The table lists the elastic constant C12 and elastic constant C33 of 12 crystals that contain niobium, calculated with MACE-MPA-0 in MACE 0.3.16.

| crystal | structure | C12 (GPa) | C33 (GPa) |
|---|---|---|---|
| KLi2Ta2Nb2AgO12 | R3 | 27.0 | 174.3 |
| Li4TaNb2BiO12 | R3 | 52.9 | 198.7 |
| Na2NbBiO6 | R3 | 74.2 | 80.1 |
| Li2NbAsO6 | R3 | 90.8 | 99.7 |
| Hf2NbSiC4 | P3m1 | 113.7 | 220.9 |
| HfNbS4 | P-4m2 | 119.3 | 121.0 |
| NbVC | P3m1 | 154.3 | 362.7 |
| TaNbC2 | P-3m1 | 198.1 | 622.8 |
| HfNbCrN3 | P3m1 | 209.1 | 362.9 |
| ZrTaNb2N4 | R-3m | 237.7 | 346.2 |
| HfNbO4 | P-4m2 | 249.4 | 287.2 |
| Ta4NbMoC2N4 | P3m1 | 257.6 | 606.6 |

On the whole, the elastic constant C12 and the elastic constant C33 rise together: where the elastic constant C12 is higher, the elastic constant C33 is mostly higher too. One counterexample is HfNbO4, whose elastic constant C12 of 249.4 GPa is higher than that of TaNbC2 (198.1 GPa), although its elastic constant C33, 287.2 GPa, is lower than the 622.8 GPa of TaNbC2.

Of the crystals listed, 3 contain lithium. Their mean elastic constant C12 is 56.9 GPa, while that of the others is 179.3 GPa. The elastic constant C12 ranges from 27.0 GPa for KLi2Ta2Nb2AgO12 to 257.6 GPa for Ta4NbMoC2N4.